## Worked example: minimum direct gap, electron affinity and ionisation energy of sheets that contain tin

Here the minimum direct gap, electron affinity and ionisation energy of 7 sheets that contain tin are shown. Each value was calculated in GPAW 26.7.0, with HSE06@PBE as the method. The crystal structures used here had been relaxed beforehand with a different method, PBE+D3(BJ).

| crystal | form | minimum direct gap (eV) | electron affinity (eV) | ionisation energy (eV) |
|---|---|---|---|---|
| BaSnF4 | single layer | 5.57 | 1.2 | 6.38 |
| Mg2SnBr6 | single layer | 4.03 | 3.1 | 6.81 |
| SnPbO2 | 2 layers | 3.08 | 3.4 | 5.89 |
| HgSnSe2 | 4 layers | 1.43 | 4.7 | 5.78 |
| ZrSnN2Cl2 | 2 layers | 2.82 | 5.3 | 7.84 |
| HfSn2Se6 | 2 layers | 1.50 | 5.4 | 6.27 |
| ZrSn3S8 | single layer | 2.26 | 5.5 | 7.22 |

As a rule, crystals with a larger electron affinity are seen to have a smaller minimum direct gap, although there are exceptions. Not all crystals follow the trend, as ZrSn3S8 and HgSnSe2 show. The electron affinity is larger for ZrSn3S8 (5.5 eV versus 4.7 eV), but the minimum direct gap of ZrSn3S8, 2.26 eV, is larger than that of HgSnSe2, 1.43 eV. For ZrSn3S8, the electron affinity is largest in the table, at 5.5 eV. For BaSnF4, it is smallest, at 1.2 eV.